# Values of density and degree of spin polarisation near the Fermi level in crystals that contain tantalum

We computed the density and degree of spin polarisation near the Fermi level of 16 crystals that contain tantalum at the r2SCAN level in VASP, and the table gathers the values.

```
crystal	structure	density (g/cm³)	degree of spin polarisation (%)
Sr2TaRuO6	P4/mmm	7.180	83
Ba2TaRuO6	P4/mmm	8.066	80
TaFe3	Fm-3m	11.186	21
Ba2TaRuO6	Fm-3m	8.106	100
TiTa2Cr2C5	I4/mmm	9.198	59
Ti2Ta2Cu5Ag	P4mm	10.073	5
TaVO4	Cmmm	7.370	100
TaCr2CN2	Amm2	9.860	47
TaCo	WC type	13.615	26
Ta2CrC3	P-3m1	11.829	17
TiTaO4	I-4m2	6.457	83
HfTiTaO6	Imm2	9.147	100
Sr2TaFeO6	P4/mmm	6.636	67
TaAlCo6	P-6m2	10.001	70
Ta2Nb2CrN5	P-6m2	10.695	68
Ti2TaCo6	C222	9.254	41
```

Crystals with a higher density mostly show a lower degree of spin polarisation near the Fermi level, although not every pair need follow this. The trend does not hold for HfTiTaO6 and Sr2TaFeO6. Although the density of HfTiTaO6 is higher (9.147 g/cm³ versus 6.636 g/cm³), its degree of spin polarisation near the Fermi level (100 %) is higher than that of Sr2TaFeO6 (67 %). The tendency also fails for Ta2Nb2CrN5 compared with Ti2TaCo6. The density of Ta2Nb2CrN5 is higher (10.695 g/cm³ against 9.254 g/cm³), and yet its degree of spin polarisation near the Fermi level is higher than that of Ti2TaCo6 (68 % against 41 %). Splitting the table, we find a mean degree of spin polarisation near the Fermi level of 88 % for the 7 crystals that contain oxygen and of 39 % for all others.